This table covers 6 hafnium-doped crystals. Listed are density of states near the Fermi level and maximum atomic spin moment, calculated at the r2SCAN level with VASP 6.6.1.

| crystal | crystal structure | defect | DOS within 0.4 eV of the Fermi level (states/eV per atom) | max. spin moment of an atom (μB) |
|---|---|---|---|---|
| LaNiO3 | R-3c | Hf-doped, cell of 40 atoms | 0.122 | 1.31 |
| TiCrB4 | P6/mmm | Hf-doped, cell of 24 atoms | 0.310 | 2.30 |
| TiAu2 | I4/mmm | Hf-doped, cell of 27 atoms | 0.491 | 0.55 |
| FeNi3 | Cu3Au type | Hf-doped, cell of 32 atoms | 0.591 | 3.25 |
| Co | fcc | Hf-doped, cell of 27 atoms | 0.761 | 1.94 |
| Ni | fcc | Hf-doped, cell of 27 atoms | 1.158 | 0.78 |

Hf-doped FeNi3 has the largest maximum atomic spin moment, 3.25 μB, and Hf-doped TiAu2 the smallest, 0.55 μB. Knowing density of states near the Fermi level gives no clear indication of maximum atomic spin moment for these crystals.